## Exercise: distance to the site's neighbours and change in volume per atom across point defects in crystals that contain silicon

Using the unnamed code with PBEsol, distance to the site's neighbours and change in volume per atom were computed for 12 point defects in crystals that contain silicon, and these values make up the table below.

| crystal | crystal structure | defect | mean distance to neighbours (Å) | change in volume (%) |
|---|---|---|---|---|
| Si3C | Imm2 | 1.85% B | 1.70 | -1.298 |
| WSi4C5 | R3m | Sn-doped, cell of 40 atoms | 2.09 | 2.164 |
| Si4Sn | R3m | Co-doped, cell of 40 atoms | 2.20 | -1.550 |
| HfNi2Si2 | I4/mmm | Ga-doped, cell of 25 atoms | 2.32 | 0.845 |
| ZnSiP2 | I-42d | 10% Sn | 2.48 | 1.756 |
| Co3IrSi4 | R3 | 8.33% Ni | 2.57 | 0.227 |
| Ni3PtSi2Ge2 | Pm | 16.7% Cu | 2.64 | 1.442 |
| Si5Ge3 | R3m | Bi-doped, cell of 32 atoms | 2.65 | 1.976 |
| SiGe | Cm | 5.56% Bi | 2.67 | 2.056 |
| Si3Ge5Sn2 | Imm2 | Bi-doped, cell of 30 atoms | 2.74 | 3.676 |
| ZrReSi | P-62m | Ti-doped, cell of 27 atoms | 2.81 | -1.119 |
| BaSi2 | CdI2 type | 11.1% Sc | 3.02 | -2.969 |

If the crystals are sorted by distance to the site's neighbours, the change in volume per atom column does not follow in any clear way. Of all entries, BaSi2 with 11.1% Sc shows the largest distance to the site's neighbours (3.02 Å), while Si3C with 1.85% B shows the smallest (1.70 Å).